## Films with (010) faces that contain boron: surface energy and mean nearest-neighbour distance

Listed below are 17 films with (010) faces that contain boron with their surface energy and mean nearest-neighbour distance, as obtained from PET-OMat-S calculations in UPET.

| crystal | crystal structure | film | surface energy (J/m²) | mean nearest-neighbour distance (Å) |
|---|---|---|---|---|
| CrB4(010) | Pnnm | 10.9 Å | 4.042 | 1.7765 |
| FeCoB(010) | Ima2 | 10.1 Å | 3.224 | 2.0393 |
| Ti2BC(010) | P2_1/m | 9.1 Å | 3.218 | 1.9886 |
| NbMnB2(010) | Amm2 | 6.4 Å | 3.092 | 1.9653 |
| Mn2WB4(010) | Immm | 4.6 Å | 3.058 | 1.9451 |
| FeCoB2(010) | P2_1/m | 6.0 Å | 3.035 | 1.9226 |
| FeNiB(010) | Ima2 | 7.5 Å | 2.856 | 2.0212 |
| ScVB2(010) | P2_1/m | 4.6 Å | 2.495 | 2.0027 |
| UReB4(010) | Cmmm | 9.3 Å | 2.492 | 1.9970 |
| CrAlB3(010) | Cm | 7.3 Å | 2.332 | 1.8957 |
| CoNiB2(010) | Pmc2_1 | 7.8 Å | 2.151 | 1.9100 |
| FeNiB2(010) | Pmn2_1 | 20.8 Å | 2.094 | 1.9495 |
| ThWB4(010) | Cmmm | 14.4 Å | 2.042 | 2.0497 |
| B3SbAs2(010) | Imm2 | 10.5 Å | 1.494 | 2.1036 |
| LiBeBO3(010) | P-1 | 11.9 Å | 1.209 | 1.4976 |
| B4PN3(010) | Cm | 6.8 Å | 1.115 | 1.5793 |
| TlBS3(010) | P2_1/c | 11.8 Å | 0.020 | 2.1751 |

At the upper end of the range of mean nearest-neighbour distance lies TlBS3(010) with 2.1751 Å. At the lower end lies LiBeBO3(010) with 1.4976 Å. From these values, no systematic dependence of the mean nearest-neighbour distance on the surface energy can be identified.